The table gives elastic constant C33, density and shear modulus for 6 crystals that contain platinum, calculated with rev-vdW-DF2 in CP2K 2026.2.

| crystal | C33 (GPa) | density (g/cm³) | shear modulus (GPa) |
|---|---|---|---|
| TaPt2 (I4/mmm) | 475.55 | 19.487 | 74.94 |
| PtPb (NiAs type) | 201.20 | 14.184 | 31.69 |
| TaPtSnS6 (P3m1) | 38.35 | 6.220 | 29.60 |
| PtSnS4 (P3m1) | 33.11 | 5.738 | 25.79 |
| PtSnS4 (P-3m1) | 29.25 | 5.866 | 27.38 |
| Pt2SnS6 (P-31m) | 24.92 | 6.186 | 22.96 |

On the whole, the elastic constant C33 is higher where the shear modulus is higher. PtSnS4 (P-3m1) and PtSnS4 (P3m1) are an exception. The shear modulus of PtSnS4 (P-3m1), 27.38 GPa, exceeds that of PtSnS4 (P3m1), 25.79 GPa, yet the elastic constant C33 of PtSnS4 (P-3m1) is lower: 29.25 GPa against 33.11 GPa. Of the crystals listed, TaPt2 has the highest shear modulus (74.94 GPa). The lowest belongs to Pt2SnS6 (22.96 GPa).